Here we report the volume per atom and density for 10 elemental crystals, all calculated with BLYP+D3(BJ) using the unnamed plane-wave code.

```
crystal      volume per atom (Å³)  density (g/cm³)
Mg (hcp)                    20.59              2.0
Co (hcp)                    10.57              9.3
C (P6/mmm)                   9.11              2.2
Ta (hcp)                    17.95             16.7
P (R-3m)                    16.19              3.2
Ti (P6/mmm)                 15.37              5.2
Zr (hcp)                    21.81              6.9
Sn (I4/mmm)                 27.64              7.1
Ta (bcc)                    17.44             17.2
Mn (hcp)                    10.56              8.6
```

C shows the smallest volume per atom (9.11 Å³), while Sn shows the largest (27.64 Å³). The volume per atom and the density show no clear relation in this table. Density in g/cm³ is 1.6605 times the mean atomic mass in u, divided by the volume per atom in Å³.